The table lists volume per atom, effective electron mass, density and effective hole mass for 7 crystals that contain lead. We compute all values with r2SCAN in the unnamed plane-wave code.

| crystal | volume per atom (Å³) | electron mass (mₑ) | density (g/cm³) | hole mass (mₑ) |
|---|---|---|---|---|
| HfAl2PbO6 (R32) | 10.43 | 0.9 | 8.5 | 1.3 |
| CsRbPb2Br6 (Pmn2_1) | 37.25 | 0.7 | 5.0 | 1.5 |
| CsRb3Pb4Br12 (Pm) | 36.67 | 0.7 | 4.9 | 1.5 |
| ZnPbSe2 (Pmn2_1) | 28.46 | 0.5 | 6.3 | 0.7 |
| BaTaAlPbO6 (F-43m) | 12.38 | 0.5 | 8.7 | 0.9 |
| ScPb2SbO6 (P4/mmm) | 13.38 | 0.3 | 8.4 | 0.6 |
| MgPb2SeS2 (P-3m1) | 24.47 | 0.3 | 6.6 | 0.3 |

The table shows the effective hole mass mostly following the effective electron mass: larger effective electron mass, larger effective hole mass. HfAl2PbO6 and CsRbPb2Br6 do not fit the tendency. With the larger effective electron mass (0.9 mₑ against 0.7 mₑ), HfAl2PbO6 still has the smaller effective hole mass (1.3 mₑ against 1.5 mₑ).